The following table reports the maximum zone-centre phonon frequency without LO shift, band gap and mean nearest-neighbour distance of 12 crystals that contain zinc. All values were computed at the PBEsol level with SIESTA. The band gaps reported here were calculated with PBEsol, which usually yields values smaller than those measured.

```
crystal           max. phonon at Γ, no LO shift (cm⁻¹)  band gap (eV)  mean nearest-neighbour distance (Å)
Ca2ZnH6 (I4/mmm)                               1409.30            0.5                               1.9686
ZnAlInO4 (R3m)                                  686.34            0.5                               1.9779
MgZn2HgO4 (P3m1)                                607.65            0.0                               1.9880
ZnCdO2 (P3m1)                                   544.72            0.0                               2.0181
ZnHgF3 (R-3c)                                   518.46            0.0                               2.1427
MgZnF4 (Cmmm)                                   510.81            5.0                               2.0136
ZnCuSi (P-62m)                                  363.24            0.0                               2.4419
KZn2Al2 (I4/mmm)                                285.21            0.0                               2.7640
MgZnSe2 (R-3m)                                  272.25            0.5                               2.6813
ZnAg3 (R-3m)                                    209.63            0.0                               2.7583
Zn4TeSe3 (P-43m)                                205.90            1.1                               2.4939
ZnHg4Te4Se (I-4)                                195.29            0.0                               2.6365
```

The mean nearest-neighbour distance is largest for KZn2Al2 (2.7640 Å) and smallest for Ca2ZnH6 (1.9686 Å). For most of the crystals, a larger mean nearest-neighbour distance goes together with a lower maximum zone-centre phonon frequency without LO shift. Not all crystals follow this pattern. The mean nearest-neighbour distance is larger for KZn2Al2 (2.7640 Å) than for Zn4TeSe3 (2.4939 Å), whereas the maximum zone-centre phonon frequency without LO shift of KZn2Al2 (285.21 cm⁻¹) is higher than that of Zn4TeSe3 (205.90 cm⁻¹). Despite a similar mean nearest-neighbour distance, 1.9686 Å for Ca2ZnH6 and 1.9880 Å for MgZn2HgO4, the two crystals differ considerably in maximum zone-centre phonon frequency without LO shift: 1409.30 cm⁻¹ and 607.65 cm⁻¹.